# Formation energies of crystals that contain tantalum

The table collects PBE results from SIESTA 5.4.2 for the formation energies of 12 crystals that contain tantalum. The mean atomic mass is fixed by the formula and needs no calculation.

```
crystal      structure  mean atomic mass (u)  formation energy (eV/atom)
HfTa          I4_1/amd                   180                        0.17
TiTa2Co8Ir          Cm                    89                       −0.27
TaWC              C2/m                   126                       −0.38
TiTa3P4          Pm-3m                    89                       −0.64
Ta4NbC5           R-3m                    88                       −0.68
TaNb2VAs2P2     Pmn2_1                    79                       −0.75
TaVP2             Imm2                    73                       −0.87
Ta5NbN3             Cm                   116                       −1.05
TiTaNb4N6         P3m1                    57                       −1.28
TiTaNb5N7           Cm                    57                       −1.29
Li5Ta4O8         F-43m                    52                       −2.00
TaInO3             R32                    69                       −2.12
```

HfTa has the highest formation energy in the table (0.17 eV/atom), and TaInO3 has the lowest formation energy (−2.12 eV/atom). The formation energy mostly increases along with the mean atomic mass: a higher mean atomic mass usually comes with a higher formation energy. Ta5NbN3 departs from this trend: its mean atomic mass is higher than that of Ta4NbC5 (116 u against 88 u), yet its formation energy is lower (−1.05 eV/atom against −0.68 eV/atom).